The table below lists the mean nearest-neighbour distance and surface energy of 7 films with (11-20) faces, as calculated with PET-OMat-S+D3(BJ) in UPET 0.3.1.

```
crystal            crystal structure   film  mean nearest-neighbour distance (Å)  surface energy (J/m²)
RbKCl2(11-20)                   R-3m  9.0 Å                                3.105                    0.3
Zn2SeS(11-20)                   P3m1  7.8 Å                                2.323                    0.5
Zn4SeS3(11-20)                  P3m1  5.7 Å                                2.303                    0.6
ZnBe3Te2S2(11-20)                R3m  7.7 Å                                2.198                    0.6
LiNbO3(11-20)                    R3c  5.1 Å                                1.872                    1.1
GaAlN2(11-20)                   P3m1  6.3 Å                                1.849                    2.4
AlN(11-20)                  wurtzite  9.4 Å                                1.846                    2.7
```

In general, a higher surface energy goes together with a smaller mean nearest-neighbour distance. The highest surface energy is found for AlN(11-20) and the lowest for RbKCl2(11-20).